## Shear modulus, elastic constant C44 and mean nearest-neighbour distance of crystals that contain aluminium

So what we're looking at is shear modulus, elastic constant C44 and mean nearest-neighbour distance for 10 crystals that contain aluminium, all calculated with PET-OMat-S in UPET 0.3.1.

| crystal | structure | shear modulus (GPa) | C44 (GPa) | mean nearest-neighbour distance (Å) |
|---|---|---|---|---|
| Zr3Ti2Al | R32 | 37.7 | 38 | 3.01 |
| NbAl5 | R-3c | 71.0 | 88 | 2.77 |
| Al3BiSb2 | I-4m2 | 26.4 | 34 | 2.72 |
| Al3Ga4Sb7 | R3m | 28.8 | 26 | 2.69 |
| AlCu7Ag8 | P3m1 | 31.5 | 30 | 2.67 |
| Ti2NbAlRu4 | R-3m | 109.5 | 119 | 2.63 |
| Al3NiCuRu | P4mm | 76.4 | 100 | 2.54 |
| Al3Ga2Ni5 | P4/mmm | 60.5 | 101 | 2.51 |
| GaAlP2 | P3m1 | 47.2 | 40 | 2.38 |
| LuScAl2O6 | P-3m1 | 95.5 | 133 | 1.93 |

There's a tendency here. Where the shear modulus is higher, the elastic constant C44 is usually higher as well. Not every crystal fits, though. NbAl5 has a shear modulus of 71.0 GPa against 60.5 GPa for Al3Ga2Ni5, but its elastic constant C44, at 88 GPa, is lower than the 101 GPa of Al3Ga2Ni5.